Density, longitudinal speed of sound and volume per atom for a set of crystals of four elements

The density, longitudinal speed of sound and volume per atom given here for 12 crystals of four elements came from r2SCAN calculations run in GPAW.

| crystal | structure | density (g/cm³) | longitudinal speed of sound (km/s) | volume per atom (Å³) |
|---|---|---|---|---|
| NaAl2AgSe4 | I-4 | 4.1 | 3.97 | 25.5 |
| Cd2HgTe2Se | I-4m2 | 6.4 | 3.15 | 33.0 |
| ZnSiAsP | I2_12_12_1 | 4.1 | 6.20 | 20.1 |
| Mg2AlCuTe4 | I-42m | 4.4 | 3.96 | 30.5 |
| Cs8TeSeS2 | C2/m | 3.7 | 2.33 | 50.0 |
| ZnSiBiSb | I2_12_12_1 | 6.1 | 3.87 | 28.8 |
| SrLi2GeS4 | I-42m | 3.0 | 5.14 | 21.1 |
| Cd2SnPbP4 | I-4 | 5.3 | 4.32 | 26.2 |
| AlCd2AgTe4 | I-42m | 5.5 | 3.43 | 32.8 |
| Cd4TeSeS2 | Pm | 5.3 | 3.75 | 28.3 |
| Li2Zn2SbP | P-4m2 | 4.5 | 4.91 | 18.3 |
| LiAlCd2Te4 | I-42m | 4.9 | 3.33 | 32.5 |

The highest longitudinal speed of sound in the table belonged to ZnSiAsP (6.20 km/s), the lowest to Cs8TeSeS2 (2.33 km/s). In most pairs of crystals, the one with the higher longitudinal speed of sound had the smaller volume per atom. Not every pair followed it. Mg2AlCuTe4 had a higher longitudinal speed of sound than Cd4TeSeS2 (3.96 km/s against 3.75 km/s), but a volume per atom of 30.5 Å³, which was larger than the 28.3 Å³ of Cd4TeSeS2. The 3 crystals that contain phosphorus had a mean longitudinal speed of sound of 5.14 km/s, the others one of 3.66 km/s.